Below are the net spin moment per atom, mean nearest-neighbour distance and surface energy of 12 films that contain silicon. All values were calculated with PBEsol, using VASP.

| crystal | crystal structure | film | net moment per atom (μB) | mean nearest-neighbour distance (Å) | surface energy (J/m²) |
|---|---|---|---|---|---|
| GdZnSi(11-20) | P-6m2 | 6.1 Å | 2.42 | 2.575 | 1.6 |
| CsFe2SiAs(100) | I4mm | 7.3 Å | 0.69 | 2.545 | 0.9 |
| VSi2(0001) | P6_422 | 10.6 Å | 0.19 | 2.466 | 2.4 |
| GdNiSi(100) | P4/nmm | 4.0 Å | 2.44 | 2.387 | 1.5 |
| TiMnSi2(100) | Pmn2_1 | 7.5 Å | 0.23 | 2.380 | 2.1 |
| FeMoSi2(001) | P2_1 | 9.4 Å | 0.34 | 2.354 | 2.7 |
| NiMoSi(110) | half-Heusler | 5.9 Å | 0.19 | 2.353 | 2.0 |
| ZrFe2Si2(100) | I4/mmm | 7.6 Å | 0.21 | 2.344 | 2.9 |
| CoSi(110) | CsCl type | 11.7 Å | 0.20 | 2.330 | 1.1 |
| CoRuSi2(100) | P2_1 | 9.1 Å | 0.00 | 2.301 | 2.7 |
| VNiSi(110) | half-Heusler | 7.7 Å | 0.00 | 2.295 | 2.2 |
| ZrCoNiSi2(100) | I-4m2 | 3.7 Å | 0.00 | 2.244 | 2.4 |

In most cases, a crystal whose mean nearest-neighbour distance is larger also has a larger net spin moment per atom. VSi2(0001) and FeMoSi2(001) run against this tendency. VSi2(0001) has the larger mean nearest-neighbour distance, 2.466 Å against 2.354 Å, but its net spin moment per atom, 0.19 μB, is smaller than the 0.34 μB of FeMoSi2(001). Another counterexample: the mean nearest-neighbour distance is larger for CsFe2SiAs(100) (2.545 Å) than for GdNiSi(100) (2.387 Å), whereas the net spin moment per atom is smaller for CsFe2SiAs(100) (0.69 μB) than for GdNiSi(100) (2.44 μB). For GdNiSi(100), the mean nearest-neighbour distance is 2.387 Å and the net spin moment per atom is 2.44 μB. For TiMnSi2(100), these are 2.380 Å and 0.23 μB. The mean nearest-neighbour distance is nearly the same, the net spin moment per atom clearly is not.